# Calculated values of mean nearest-neighbour distance and elastic constant C12 for crystals with the rock-salt structure

This table collects calculated values of mean nearest-neighbour distance and elastic constant C12 for 16 crystals with the rock-salt structure. The calculations used r2SCAN as implemented in GPAW.

```
crystal  mean nearest-neighbour distance (Å)  C12 (GPa)
ZnO                                     2.13     160.59
CoH                                     1.85     139.99
TaC                                     2.23     137.68
InN                                     2.33     132.96
TiC                                     2.17     128.87
HfC                                     2.32     109.50
ZnS                                     2.53      71.06
HgS                                     2.77      71.04
HfB                                     2.42      63.42
MnS                                     2.61      49.36
ScS                                     2.61      33.54
GeSn                                    2.86      26.09
SnSb                                    3.06      22.12
YSb                                     3.10      19.48
YTe                                     3.08      16.53
SnBi                                    3.15      16.07
```

As a rule, a larger mean nearest-neighbour distance goes with a lower elastic constant C12, though the rule need not hold for every pair. The tendency does not hold for HgS and MnS. Although the mean nearest-neighbour distance is larger for HgS, at 2.77 Å compared with 2.61 Å, its elastic constant C12 of 71.04 GPa is higher than the 49.36 GPa of MnS. A mean elastic constant C12 of 21.43 GPa holds for the 3 crystals that contain tin. The rest have a mean of 87.23 GPa.